**Table of volume per atom and density: crystals that contain cobalt**

The volume per atom and density below were calculated for 12 crystals that contain cobalt with PET-OMat-S, using UPET 0.3.1. Mean atomic mass comes from the formula, not from the calculations.

```
crystal             mean atomic mass (u)  volume per atom (Å³)  density (g/cm³)
CoNiSi (P6_3/mmc)                  48.57                  10.8              7.5
Co3Cu5Ru2 (P-6m2)                  69.67                  12.0              9.6
CoNiSi4 (P4/mmm)                   38.33                  12.9              4.9
CoPd3N (P4/mmm)                    78.44                  13.1             10.0
Ti2MnCo (P4/mmm)                   52.40                  13.1              6.6
MnFeCo3Pd3 (Amm2)                  75.86                  13.2              9.6
TaCo3Ru3Mo (P-4m2)                 94.61                  13.2             11.9
VCo2Pt2Ge (P-6m2)                 105.27                  13.8             12.7
CoIrGe2 (P2_1)                     99.10                  14.1             11.6
LuMnCoSi2 (I-4m2)                  69.00                  14.8              7.8
CoCuSn4 (P4/mmm)                   99.55                  21.2              7.8
CoAg2SiTe4 (I-4)                  101.64                  29.7              5.7
```

The largest volume per atom belongs to CoAg2SiTe4 (29.7 Å³), the smallest to CoNiSi (10.8 Å³). As volume per atom rises, mean atomic mass mostly rises too.

Compare LuMnCoSi2 with TaCo3Ru3Mo. With 14.8 Å³, LuMnCoSi2 has the larger volume per atom (against 13.2 Å³), yet its mean atomic mass of 69.00 u is lower than the 94.61 u of TaCo3Ru3Mo. Ti2MnCo likewise runs against the trend. Its volume per atom of 13.1 Å³ is larger than the 12.0 Å³ of Co3Cu5Ru2, while its mean atomic mass of 52.40 u is lower than the 69.67 u of Co3Cu5Ru2. For CoNiSi4 and CoPd3N, volume per atom is nearly equal (12.9 Å³ against 13.1 Å³), while mean atomic mass differs clearly (38.33 u against 78.44 u).